**Maximum gap near the Fermi level, substitution energy and change in volume per atom of magnesium-doped crystals that contain phosphorus**

The table gives calculated values of the maximum gap near the Fermi level, substitution energy and change in volume per atom for 10 magnesium-doped crystals that contain phosphorus. The calculations were done in VASP with r2SCAN.

```
crystal     crystal structure                      defect  max. gap near the Fermi level (eV)  substitution energy (eV)  change in volume (%)
Al2AsP                    R3m  Mg-doped, cell of 28 atoms                                 1.8                       1.1                 1.199
Al6As5P                    Pm  Mg-doped, cell of 24 atoms                                 1.6                       1.0                 1.406
CaLiP                   P-62m  Mg-doped, cell of 27 atoms                                 1.8                       1.6                 0.521
CdGeP2                  I-42d  Mg-doped, cell of 32 atoms                                 1.4                      -1.0                -0.292
Al7As5P2                  R3m  Mg-doped, cell of 42 atoms                                 1.6                       1.0                 0.830
LiZnP            half-Heusler  Mg-doped, cell of 48 atoms                                 1.6                       2.1                 1.129
Al3As2P                    Cm  Mg-doped, cell of 36 atoms                                 1.8                       1.1                 0.921
Al3In2AsP4                R3m  Mg-doped, cell of 40 atoms                                 1.6                       0.3                -0.416
In2AsP                    R3m  Mg-doped, cell of 28 atoms                                 0.6                       0.2                -0.573
AlInAsP                    Pm  Mg-doped, cell of 24 atoms                                 1.5                       0.2                -0.786
```

Among these crystals, the change in volume per atom is largest for Mg-doped Al6As5P (1.406 %) and smallest for Mg-doped AlInAsP (-0.786 %). On the whole, the change in volume per atom tends to be larger where the substitution energy is higher.

An exception is Mg-doped CaLiP: its substitution energy is higher than that of Mg-doped Al6As5P (1.6 eV against 1.0 eV), yet its change in volume per atom is smaller (0.521 % against 1.406 %). The 3 crystals that contain indium have a mean change in volume per atom of -0.592 %, while the others have a mean change in volume per atom of 0.816 %. Here the defects carry no charge, and the energies assume that atoms are exchanged with the pure elements.